### Work function and density of states near the Fermi level of films with (111) faces

Here we have 20 films with (111) faces, and for each one the table lists the work function and density of states near the Fermi level, all calculated with PBE in CP2K. Before any of these calculations, the crystal structures had been relaxed with PBEsol, which is another method.

| crystal | crystal structure | film | work function (eV) | DOS within 0.2 eV of the Fermi level (states/eV per atom) |
|---|---|---|---|---|
| TiPt3(111) | Cu3Au type | 6.8 Å | 5.18 | 0.67 |
| TaCo3(111) | Cu3Au type | 6.2 Å | 4.93 | 1.70 |
| Ti2Pd3Pt3(111) | – | 9 Å, Pd at the surface | 4.90 | 0.57 |
| Cu(111) | fcc | 22.6 Å | 4.87 | 0.31 |
| GaNi3(111) | Cu3Au type | 8.1 Å | 4.86 | 0.93 |
| MnNi3(111) | Cu3Au type | 6.1 Å | 4.82 | 1.07 |
| AgPd(111) | – | 9 Å, Ag at the surface | 4.68 | 0.74 |
| MgPd3(111) | Cu3Au type | 9.0 Å | 4.48 | 0.92 |
| Li4Zn3Ga(111) | – | 14 Å, Ga at the surface | 4.43 | 0.30 |
| ScPd3(111) | Cu3Au type | 4.6 Å | 4.39 | 0.62 |
| AlIn3Pt2(111) | – | 15 Å, Al at the surface | 4.35 | 0.41 |
| MgZr3(111) | Cu3Au type | 10.2 Å | 4.12 | 1.21 |
| MgScAl2(111) | – | 8 Å, Al at the surface | 4.11 | 0.88 |
| W(111) | bcc | 6.4 Å | 4.07 | 0.92 |
| In2Pt(111) | – | 15 Å, In at the surface | 4.06 | 0.39 |
| NbCd3(111) | – | 12 Å, Cd at the surface | 4.06 | 1.04 |
| La2MnAl3Ga3(111) | – | 10 Å, Al at the surface | 3.96 | 0.57 |
| Sc3Al(111) | – | 10 Å, Sc at the surface | 3.80 | 1.53 |
| Ta2Co3Si4(111) | – | 9 Å, Ta at the surface | 3.61 | 0.49 |
| TaCo2Si3(111) | – | 12 Å, Ta at the surface | 3.54 | 0.34 |

- Sorting these crystals by work function tells us nothing clear about their density of states near the Fermi level.
- In work function, TaCo3(111) and Cu(111) are almost level, 4.93 eV against 4.87 eV. In density of states near the Fermi level they are clearly apart, 1.70 states/eV per atom against 0.31 states/eV per atom.
- Of all the crystals here, TaCo3(111) gives the highest density of states near the Fermi level, 1.70 states/eV per atom, and Li4Zn3Ga(111) the lowest density of states near the Fermi level, 0.30 states/eV per atom.